## Results for change in volume per atom and maximum gap near the Fermi level of point defects in crystals that contain yttrium

The table lists the change in volume per atom and maximum gap near the Fermi level of 10 point defects in crystals that contain yttrium, as calculated with LDA in VASP.

```
crystal    crystal structure                      defect  change in volume (%)  max. gap near the Fermi level (eV)
Y2O3                    R-3c  As-doped, cell of 30 atoms                   6.4                                1.87
La3YO6                  P3m1  Cl-doped, cell of 30 atoms                   3.2                                3.35
Y3ScO6                    R3  Ba-doped, cell of 30 atoms                   2.1                                4.23
YScAl2N4                P2/m  Zn-doped, cell of 32 atoms                   0.8                                0.75
BaY2O4                spinel  Cs-doped, cell of 56 atoms                   0.8                                3.26
YScGaN3                 P3m1  Zn-doped, cell of 24 atoms                   0.4                                0.74
LaYTa2O8                  P2  Nb-doped, cell of 24 atoms                  -0.2                                3.60
YScAlN3                 P3m1  Cd-doped, cell of 24 atoms                  -1.1                                0.70
Y2Ni2SiTe                R3m  Hf-doped, cell of 24 atoms                  -1.3                                0.34
YPtSb           half-Heusler                      25% Ge                  -1.6                                0.50
```

The smallest change in volume per atom was calculated for YPtSb with 25% Ge and the largest for As-doped Y2O3, with values of -1.6 % and 6.4 % respectively. A tendency is seen for the change in volume per atom to rise with the maximum gap near the Fermi level: a larger maximum gap near the Fermi level mostly goes with a larger change in volume per atom. Against the trend, a larger maximum gap near the Fermi level is found for Nb-doped LaYTa2O8 than for As-doped Y2O3 (3.60 eV and 1.87 eV), whereas the change in volume per atom of Nb-doped LaYTa2O8 is smaller: -0.2 %, compared with 6.4 %.